Crystals that contain lithium, band gap, density and mean nearest-neighbour distance

8 crystals that contain lithium, band gap, density and mean nearest-neighbour distance. All values calculated with MS-PBEl in VASP.

```json
[
  {"crystal": "LiAlO2 (R3m)", "band gap (eV)": 2.537, "density (g/cm³)": 2.6, "mean nearest-neighbour distance (Å)": 1.776},
  {"crystal": "Li3Al2GaO6 (Cm)", "band gap (eV)": 1.841, "density (g/cm³)": 3.2, "mean nearest-neighbour distance (Å)": 1.790},
  {"crystal": "LiYO2 (P6_3/mmc)", "band gap (eV)": 3.818, "density (g/cm³)": 3.5, "mean nearest-neighbour distance (Å)": 1.907},
  {"crystal": "LiGaSe2 (I-42d)", "band gap (eV)": 2.516, "density (g/cm³)": 4.0, "mean nearest-neighbour distance (Å)": 2.469},
  {"crystal": "Li3AlGa2O6 (P-31m)", "band gap (eV)": 4.766, "density (g/cm³)": 4.4, "mean nearest-neighbour distance (Å)": 2.008},
  {"crystal": "BaCaLi2Bi2 (P-3m1)", "band gap (eV)": 0.346, "density (g/cm³)": 5.6, "mean nearest-neighbour distance (Å)": 3.069},
  {"crystal": "BaSrLi2Bi2 (P-3m1)", "band gap (eV)": 0.651, "density (g/cm³)": 5.7, "mean nearest-neighbour distance (Å)": 3.113},
  {"crystal": "Sr2LiAuO4 (P4/mmm)", "band gap (eV)": 1.697, "density (g/cm³)": 6.4, "mean nearest-neighbour distance (Å)": 2.189}
]
```

As a tendency, density is higher in crystals whose mean nearest-neighbour distance is larger. Against the tendency: mean nearest-neighbour distance 3.069 Å for BaCaLi2Bi2 and 2.189 Å for Sr2LiAuO4, density 5.6 g/cm³ and 6.4 g/cm³. The density of BaCaLi2Bi2 is thus lower despite its larger mean nearest-neighbour distance.